Comparison of defect formation energy and gap between filled and empty levels across point defects in crystals that contain bromine

The table below lists the defect formation energy and gap between filled and empty levels of 10 point defects in crystals that contain bromine, as calculated with PBE+D3(BJ) in VASP 6.6.1.

```
crystal     crystal structure                                                                      defect  defect formation energy (eV)  gap between filled and empty levels (eV)
CdBr2                    R-3m                                            O interstitial, cell of 37 atoms                          0.58                                     2.310
BeBr2                    Ibam                                                Br vacancy, cell of 29 atoms                          2.15                                     1.601
VBrCl                      Cm                                         Cl-on-Br antisite, cell of 36 atoms                         -0.37                                     1.247
AgSbBr4                  P2/m                                            O interstitial, cell of 25 atoms                         -0.33                                     0.897
ZrHfBr8                    P2                                  Br vacancy (site 2 of 4), cell of 29 atoms                          2.93                                     0.595
Ti2BrN2Cl                 R3m                                          N-on-Cl antisite, cell of 24 atoms                          5.29                                     0.114
BiSb2I2Br              Pmn2_1                                            I interstitial, cell of 37 atoms                         -0.58                                     0.000
Hf2BrN2Cl                 R3m                                                Br vacancy, cell of 23 atoms                          3.61                                     0.000
GaSBr                    Pmmn                                                Br vacancy, cell of 23 atoms                          2.31                                     0.000
Al2Se2BrCl               Pmm2  Li interstitial, −1.2% biaxial strain in the (001) plane, cell of 25 atoms                         -0.54                                     0.000
```

No clear relation between the defect formation energy and the gap between filled and empty levels can be seen in this table. The defects considered carry no charge, and the atoms added or removed are exchanged with the pure elements.